Calculations with PET-MAD-S 1.6 in UPET give the defect formation energy, outward shift of the neighbours and maximum shift of a host atom for each of the 9 point defects in crystals that contain antimony in the table.

| crystal | crystal structure | defect | defect formation energy (eV) | mean outward shift of neighbours (Å) | max. shift of a host atom (Å) |
|---|---|---|---|---|---|
| Ga3Sb2P | P3m1 | Ga-on-Sb antisite (site 2 of 2), cell of 24 atoms | 1.112 | -0.181 | 0.18 |
| LaScSb | I4/mmm | Sb vacancy, cell of 29 atoms | 4.274 | -0.028 | 0.06 |
| AlInSbP | R3m | Al-on-Sb antisite, cell of 28 atoms | 0.505 | -0.060 | 0.38 |
| SrPtSb | P-6m2 | Sb-on-Pt antisite, +0.75% biaxial strain in the (0001) plane, cell of 24 atoms | 1.411 | 0.094 | 0.60 |
| MgAgSb | I-4m2 | Ag-on-Mg antisite, +1.2% biaxial strain in the (001) plane, cell of 24 atoms | 1.069 | 0.003 | 0.03 |
| BiSbTe3 | – | Sb-on-Te antisite (next to 3 Bi and 3 Sb), sheet, cell of 20 atoms | 1.229 | -0.108 | 0.29 |
| ThSb2 | Cmme | Th vacancy, +1.5% biaxial strain in the (110) plane, cell of 23 atoms | 2.313 | -0.017 | 0.05 |
| Ga6Sb5P | Cm | Sb vacancy (site 3 of 5), cell of 23 atoms | 3.040 | -0.232 | 0.75 |
| CdSnSb2 | P3m1 | Sb-on-Sn antisite, cell of 36 atoms | 0.712 | 0.029 | 0.05 |

No crystal in the table has a defect formation energy above that of the Sb vacancy in LaScSb, which is 4.274 eV, and none has one below that of the Al-on-Sb antisite in AlInSbP, which is 0.505 eV. No clear connection between the defect formation energy and the maximum shift of a host atom can be read from this table.

Each defect is neutral, and its energy is counted for atoms exchanged with the pure elements.